We look at 15 crystals of three elements. The table gives their densities of states near the Fermi level. The values were calculated in FLEUR MaX-R8.1 with LDA. The structures used here come from an earlier relaxation with r2SCAN. Unlike the other values, the mean atomic mass follows directly from the formula.

```
crystal,mean atomic mass (u),DOS within 0.2 eV of the Fermi level (states/eV per atom)
CoPtSi2 (Pmc2_1),78,0.23
InAlSb2 (C222),96,0.38
HfNbC2 (R-3m),74,0.28
TaW5Mo2 (I4/mmm),162,0.47
Hf2InC (R3m),121,0.25
In2Ni2Au (P3m1),109,0.52
HgPbTe2 (R-3m),166,0.37
SrPtSi3 (I4mm),73,0.30
NiAgSn8 (C222),112,0.44
VRuSi (half-Heusler),60,1.59
InAg6Sn (Pmm2),110,0.31
Zr5C2N3 (C2/m),52,0.28
TaNb2N3 (Immm),68,0.47
HfWSi4 (Amm2),79,0.45
Zr3NbC4 (R-3m),52,0.28
```

VRuSi has the highest density of states near the Fermi level in the table, 1.59 states/eV per atom. The lowest density of states near the Fermi level belongs to CoPtSi2, with 0.23 states/eV per atom. Sort the crystals by mean atomic mass. The density of states near the Fermi level then rises and falls without a clear trend.